### The distance to the site's neighbours and change in volume per atom of titanium-doped crystals that contain selenium from calculation

The table lists the distance to the site's neighbours and change in volume per atom of 6 titanium-doped crystals that contain selenium. I calculated all values with rVV10 in the unnamed plane-wave code.

| crystal | crystal structure | defect | mean distance to neighbours (Å) | change in volume (%) |
|---|---|---|---|---|
| Sb2TeSe2 | R3m | Ti-doped, cell of 35 atoms | 2.78 | -0.6 |
| GeBiSb3Se7 | P3m1 | Ti-doped, cell of 48 atoms | 2.70 | -0.8 |
| GeBi2Sb2Se7 | P3m1 | Ti-doped, cell of 36 atoms | 2.69 | -1.3 |
| Zr2HfTe2Se2S2 | C2 | Ti-doped, cell of 27 atoms | 2.65 | -1.5 |
| InBi3Se6 | Cm | Ti-doped, cell of 30 atoms | 2.70 | -2.0 |
| InSe | P6_3/mmc | Ti-doped, cell of 32 atoms | 2.72 | -3.0 |

Of the crystals in the table, Ti-doped Sb2TeSe2 has the largest change in volume per atom, at -0.6 %, and Ti-doped InSe has the smallest change in volume per atom, at -3.0 %. There is no clear trend linking the change in volume per atom to the distance to the site's neighbours in these results.